I ran PBEsol calculations in SIESTA on 9 crystals of space group Cm to get their volume per atom and density. The table gives the results. The mean atomic mass is determined by the formula and is not a computed result.

```
crystal      volume per atom (Å³)  mean atomic mass (u)  density (g/cm³)
VW2MoO10                     12.8                    48            6.246
Si2Ge3Sn                     24.0                    65            4.529
Al5Sb4As                     28.2                    70            4.098
Y3AlO6                       13.9                    39            4.641
Si7C                         17.9                    26            2.425
Mg2Zn2SeS3                   22.2                    44            3.319
La3AgAu3Sn4                  24.4                   145            9.830
Si3Ge4Sn3                    25.7                    73            4.726
CaZn3O4                      13.0                    38            4.799
```

Al5Sb4As has the largest volume per atom in the table, 28.2 Å³, and VW2MoO10 the smallest, 12.8 Å³. There is a tendency for the mean atomic mass to be higher in crystals whose volume per atom is larger, but it does not hold for every pair. Compare Si7C with VW2MoO10: the first has the larger volume per atom (17.9 Å³ against 12.8 Å³) and still the lower mean atomic mass (26 u against 48 u).